The table below lists 7 crystals of three elements. For each crystal it gives the transverse speed of sound, net spin moment per atom and longitudinal speed of sound. All values were calculated with PBEsol in the unnamed code.

| crystal | structure | transverse speed of sound (km/s) | net moment per atom (μB) | longitudinal speed of sound (km/s) |
|---|---|---|---|---|
| MnPtSb | half-Heusler | 1.72 | 1.3 | 4.025 |
| VRuGe2 | Heusler | 1.91 | 0.6 | 5.050 |
| NiAgRh2 | I4/mmm | 2.58 | 0.3 | 5.238 |
| RbMnF3 | cubic perovskite | 2.63 | 0.0 | 4.997 |
| TiAlCu2 | P4/mmm | 3.24 | 0.2 | 5.994 |
| Sr3VO4 | Pm-3m | 3.56 | 0.0 | 6.118 |
| La2Mn2O7 | Fd-3m | 3.78 | 0.5 | 7.013 |

There is a tendency in the table. Crystals with a higher longitudinal speed of sound generally show a higher transverse speed of sound. It holds for most crystals, but not necessarily for all. Be careful with this trend. For VRuGe2, the longitudinal speed of sound is 5.050 km/s and the transverse speed of sound is 1.91 km/s. For RbMnF3, the longitudinal speed of sound is 4.997 km/s and the transverse speed of sound is 2.63 km/s. Here the higher longitudinal speed of sound comes with a transverse speed of sound that is lower. Let us start with the longitudinal speed of sound. La2Mn2O7 has the highest longitudinal speed of sound in the table, at 7.013 km/s. MnPtSb has the lowest, at 4.025 km/s.